Comparison of maximum atomic spin moment and maximum gap near the Fermi level across point defects in crystals that contain zinc

This table collects the maximum atomic spin moment and maximum gap near the Fermi level of 8 point defects in crystals that contain zinc. The values come from vdW-DF-C09 calculations carried out in SIESTA 5.4.2. The structures used here are those obtained by relaxation with r2SCAN.

| crystal | crystal structure | defect | max. spin moment of an atom (μB) | max. gap near the Fermi level (eV) |
|---|---|---|---|---|
| Mg3Zn2CdO6 | P31m | Cu-doped, cell of 36 atoms | 0.6 | 0.577 |
| Zn3SeS2 | Cm | 8.33% Sb | 0.4 | 1.210 |
| MgZnO2 | Pmc2_1 | Ag-doped, cell of 32 atoms | 0.3 | 1.374 |
| ZnS | zinc blende | Pd-doped, cell of 32 atoms | 0.9 | 1.507 |
| ScZnInO4 | R3m | In vacancy, cell of 27 atoms | 0.6 | 2.035 |
| ZnF2 | Pbcn | 25% Cu | 0.7 | 2.160 |
| ScZnGaO4 | R3m | Zn vacancy, cell of 27 atoms | 0.5 | 2.491 |
| ZnSiN2 | Pna2_1 | Cu-doped, cell of 32 atoms | 0.5 | 2.844 |

Of all entries, Cu-doped ZnSiN2 has the largest maximum gap near the Fermi level, at 2.844 eV. Cu-doped Mg3Zn2CdO6 has the smallest, at 0.577 eV. Within this set, the maximum gap near the Fermi level does not follow the maximum atomic spin moment in any recognizable way.